The table below lists the minimum direct gaps of 16 crystals of three elements, calculated with r2SCAN+D3(BJ) in GPAW. Structures used here had been relaxed beforehand with PBE+D3(BJ). Unlike the other columns, the mean atomic mass is taken from the formula rather than calculated.

```
crystal          mean atomic mass (u)  minimum direct gap (eV)
BiSbTe3 (R3m)                     143                      0.2
ZnHg2Te3 (C2)                     142                      1.0
MgHgI4 (P-4m2)                    122                      2.2
Cd2AsI (P3m1)                     107                      0.1
Sb2TeSe2 (R3m)                    106                      0.3
MgHgBr4 (P-4m2)                    91                      2.5
CuAgBr2 (P-4m2)                    83                      1.1
In4SeS3 (P3m1)                     79                      1.1
Ga8Se7S (P3m1)                     71                      1.3
AlCuBr4 (Cmmm)                     68                      1.0
MgPbO2 (P4mm)                      66                      2.7
SiGeN2 (P3m1)                      32                      1.7
MgB2F8 (P-3m1)                     18                      9.1
AlHO2 (Pnnm)                       15                      7.0
AlHO2 (Pmn2_1)                     15                      6.9
LiH2N (Pccn)                        6                      3.8
```

Minimum direct gap ranges from 0.1 eV for Cd2AsI up to 9.1 eV for MgB2F8. As a general tendency, a higher mean atomic mass goes with a smaller minimum direct gap in this table.

Against the tendency, MgHgI4 shows a higher mean atomic mass than AlCuBr4 (122 u vs. 68 u), while its minimum direct gap is larger (2.2 eV vs. 1.0 eV). The same break in the pattern appears for MgHgBr4 and Ga8Se7S. MgHgBr4's mean atomic mass is higher, at 91 u against 71 u, whereas MgHgBr4's minimum direct gap is larger, at 2.5 eV against 1.3 eV. Splitting the table, the 3 crystals that contain hydrogen average 5.9 eV in minimum direct gap, while the remaining ones average 1.9 eV.